Listed here are 8 crystals that contain oxygen with their density of states near the Fermi level and mean nearest-neighbour distance, as calculated with PBE+U in GPAW 26.7.0.

```
crystal,structure,DOS within 0.2 eV of the Fermi level (states/eV per atom),mean nearest-neighbour distance (Å)
CdO,rock salt,0.044,2.381
CoO,rock salt,1.961,2.136
GaCuSO,P3m1,0.296,2.148
Ti2GeO,Cmmm,0.393,2.175
FeO,rock salt,0.584,2.166
CuWO3,cubic perovskite,0.228,2.108
GaCuSeO,P3m1,0.378,2.174
GaCuTeO,P3m1,0.443,2.209
```

The highest density of states near the Fermi level in the table belongs to CoO (1.961 states/eV per atom), the lowest to CdO (0.044 states/eV per atom). Sorting the crystals by mean nearest-neighbour distance brings no clear order into their density of states near the Fermi level. In the series GaCuSO 0.296 states/eV per atom, GaCuSeO 0.378 states/eV per atom, GaCuTeO 0.443 states/eV per atom a single element is replaced by the next one down its group each time, and each replacement raises the density of states near the Fermi level.